Below are 9 crystals of three elements with their density, band gap, effective hole mass and mean nearest-neighbour distance. All values are calculated: PBEsol+D3(BJ), run in SIESTA.

\begin{tabular}{lrrrrr}
\hline
crystal & structure & density (g/cm³) & band gap (eV) & hole mass (mₑ) & mean nearest-neighbour distance (Å) \\
\hline
MgBeSe2 & P6\_3mc & 3.8 & 2.81 & 0.527 & 2.294 \\
Li4SO & P-43m & 1.3 & 2.71 & 1.786 & 1.847 \\
CaMgS2 & P4/mmm & 2.7 & 2.16 & 0.426 & 2.693 \\
Mg2SeS & R-3m & 3.6 & 2.00 & 0.399 & 2.623 \\
AlGa3P4 & I-42m & 3.7 & 1.47 & 0.248 & 2.350 \\
MgHgS2 & P-4m2 & 5.1 & 1.36 & 0.372 & 2.465 \\
Ga3AlAs4 & I-42m & 4.9 & 1.03 & 0.135 & 2.443 \\
CaMg2Bi2 & P-3m1 & 5.9 & 0.62 & 0.113 & 2.963 \\
In2SeS & P-3m1 & 5.4 & 0.58 & 0.168 & 2.585 \\
\hline
\end{tabular}

Of all entries, CaMg2Bi2 has the highest density (5.9 g/cm³) and Li4SO the lowest (1.3 g/cm³). Where the effective hole mass is larger, the density is mostly lower. MgBeSe2 and Mg2SeS go against this. MgBeSe2 has the larger effective hole mass (0.527 mₑ against 0.399 mₑ), yet its density is higher: 3.8 g/cm³ against 3.6 g/cm³. Measured band gaps are usually larger than those from PBEsol+D3(BJ).